# Computed density and volume per atom of crystals of space group P6/mmm

The density and volume per atom shown here were obtained from r2SCAN calculations in the unnamed code for 8 crystals of space group P6/mmm. Unlike the other columns, the mean atomic mass did not come from the calculations, since it follows from the formula alone.

```
crystal	density (g/cm³)	volume per atom (Å³)	mean atomic mass (u)
Te	7.24	29.26	127.60
Cu	9.06	11.64	63.55
Hg3S	7.60	34.62	158.46
Ag	10.14	17.67	107.87
ZnS	4.51	17.93	48.72
In	7.12	26.76	114.82
LaCd3Co2	8.41	19.55	99.00
KIr	7.42	25.87	115.66
```

The largest volume per atom in the table was found for Hg3S, at 34.62 Å³, while the smallest volume per atom was that of Cu, at 11.64 Å³. I found that a larger volume per atom usually went together with a higher mean atomic mass. ZnS and Cu went against this. With 17.93 Å³, ZnS had a larger volume per atom than Cu, which had 11.64 Å³. Even so, the mean atomic mass of ZnS, 48.72 u, was lower than that of Cu, 63.55 u. With a volume per atom of 17.67 Å³, Ag was almost level with ZnS, which had 17.93 Å³. The mean atomic mass of the two, however, was 107.87 u and 48.72 u, a clear difference.